Maximum zone-centre phonon frequency without LO shift and longitudinal speed of sound for crystals that contain cobalt

This table holds 11 crystals that contain cobalt. Its columns give the maximum zone-centre phonon frequency without LO shift and longitudinal speed of sound. All values came from PET-OMat-S calculations in UPET 0.3.1.

| crystal | structure | max. phonon at Γ, no LO shift (cm⁻¹) | longitudinal speed of sound (km/s) |
|---|---|---|---|
| TiAlCoMo | F-43m | 326.5 | 5.505 |
| Co5NiCu2 | P4/mmm | 263.7 | 5.547 |
| TaCoSn | half-Heusler | 246.1 | 4.916 |
| Al4CoNi | R-3m | 309.9 | 6.367 |
| VCo2WSi2 | Pmc2_1 | 457.4 | 6.591 |
| CrCoO3 | R3c | 625.6 | 7.899 |
| Co2WMo | Cmmm | 240.7 | 5.640 |
| Co2Cu4Ag | C2/m | 250.5 | 4.746 |
| CoNiF4 | Cmmm | 495.9 | 5.907 |
| CoNi2Pt2 | Imm2 | 248.2 | 4.647 |
| CrCoIrPb | F-43m | 193.1 | 3.967 |

The longitudinal speed of sound was highest for CrCoO3 (7.899 km/s) and lowest for CrCoIrPb (3.967 km/s). We saw a tendency in the table. Where the maximum zone-centre phonon frequency without LO shift was higher, the longitudinal speed of sound was mostly higher too. An exception appeared with Co2Cu4Ag. Its maximum zone-centre phonon frequency without LO shift of 250.5 cm⁻¹ exceeded the 240.7 cm⁻¹ of Co2WMo. Its longitudinal speed of sound of 4.746 km/s was nonetheless lower than that of Co2WMo, which was 5.640 km/s.